# Elemental crystals: Young's modulus, Poisson's ratio, bulk modulus and mean nearest-neighbour distance

This covers 14 elemental crystals. For each one the table gives Young's modulus, Poisson's ratio, bulk modulus and mean nearest-neighbour distance, calculated with SevenNet-0 in SevenNet.

```
crystal	structure	Young's modulus (GPa)	Poisson's ratio	bulk modulus (GPa)	mean nearest-neighbour distance (Å)
Zr	fcc	5.2	0.490	90.25	3.214
K	bcc	5.4	0.068	2.07	4.617
Te	Pm-3m	18.4	0.437	49.06	3.199
Au	fcc	23.4	0.471	134.76	2.950
Ti	hcp	25.9	0.456	98.87	2.893
Ge	diamond	31.8	0.378	43.13	2.490
Sn	diamond	32.2	0.354	36.75	2.876
Sn	Pm-3m	45.8	0.300	38.21	3.091
Al	P6_3/mmc	62.0	0.369	79.06	2.851
Cu	fcc	104.3	0.378	143.01	2.554
Fe	fcc	108.1	0.002	36.15	2.471
As	Pm-3m	119.6	0.243	77.70	2.729
Ni	fcc	222.6	0.335	225.27	2.478
Ni	hcp	226.6	0.325	215.82	2.477
```

The mean nearest-neighbour distance ranges from 2.471 Å for Fe to 4.617 Å for K. If you sort by mean nearest-neighbour distance, the Young's modulus mostly drops as you go. A larger mean nearest-neighbour distance tends to mean a lower Young's modulus. The trend breaks for Al and Ge. Their mean nearest-neighbour distances are 2.851 Å and 2.490 Å, their Young's moduli 62.0 GPa and 31.8 GPa. So Al has the larger mean nearest-neighbour distance but a higher Young's modulus.